## Calculated surface energy, ionisation energy, mean nearest-neighbour distance and band gap of films with (110) faces that contain sulfur

Listed below are the surface energy, ionisation energy, mean nearest-neighbour distance and band gap of 6 films with (110) faces that contain sulfur. All values were calculated at the PBEsol level, with Quantum ESPRESSO 7.5 used throughout.

| crystal | crystal structure | film | surface energy (J/m²) | ionisation energy (eV) | mean nearest-neighbour distance (Å) | band gap (eV) |
|---|---|---|---|---|---|---|
| CsKS(110) | half-Heusler | 5.5 Å | 0.17 | 3.08 | 3.1221 | 1.8 |
| BaS(110) | rock salt | 11.2 Å | 0.73 | 3.75 | 3.0686 | 1.6 |
| PbS(110) | rock salt | 4.2 Å | 0.28 | 4.84 | 2.6995 | 1.7 |
| HgS(110) | zinc blende | 14.6 Å | 0.24 | 5.48 | 2.5039 | 0.3 |
| TiS2(110) | I-42d | 7.6 Å | -0.17 | 6.61 | 2.2500 | 1.1 |
| ZnS(110) | zinc blende | 3.8 Å | 0.43 | 6.08 | 2.2380 | 2.8 |

Crystals with a larger mean nearest-neighbour distance tend to have a lower ionisation energy. Not every pair fits. For TiS2(110) the mean nearest-neighbour distance is 2.2500 Å and the ionisation energy is 6.61 eV. For ZnS(110) they are 2.2380 Å and 6.08 eV. The ionisation energy of TiS2(110) is higher, although its mean nearest-neighbour distance is larger. The extremes of the mean nearest-neighbour distance are given by CsKS(110) with 3.1221 Å at the upper end and by ZnS(110) with 2.2380 Å at the lower end.